Calculations with PBE in Quantum ESPRESSO supply the elastic constant C11, minimum optical phonon frequency and effective hole mass of the 7 crystals of space group P-3m1 shown below.

| crystal | C11 (GPa) | min. optical phonon at Γ (cm⁻¹) | hole mass (mₑ) |
|---|---|---|---|
| SrZn2N2 | 204 | 120.9 | 0.2 |
| NaAu3Se2 | 21 | −47.1 | 0.4 |
| Lu2O3 | 268 | 100.1 | 0.8 |
| KTlBr2 | 20 | 32.4 | 1.2 |
| KTlCl2 | 24 | 34.2 | 1.3 |
| ScAlCu2O4 | 228 | 61.6 | 1.8 |
| Ca2PbF6 | 104 | 67.2 | 4.9 |

The highest elastic constant C11 in the table belongs to Lu2O3 (268 GPa). The lowest is that of KTlBr2 (20 GPa). In general, a higher elastic constant C11 is accompanied by a higher minimum optical phonon frequency, though the relation is not strict. The tendency does not hold for NaAu3Se2 and KTlBr2. With an elastic constant C11 of 21 GPa, NaAu3Se2 lies above KTlBr2 at 20 GPa, yet the minimum optical phonon frequency of NaAu3Se2 is lower, with −47.1 cm⁻¹ against 32.4 cm⁻¹. In the table of phonon frequencies, a negative entry denotes an imaginary frequency. Such a value indicates that the structure is not stable in the form given.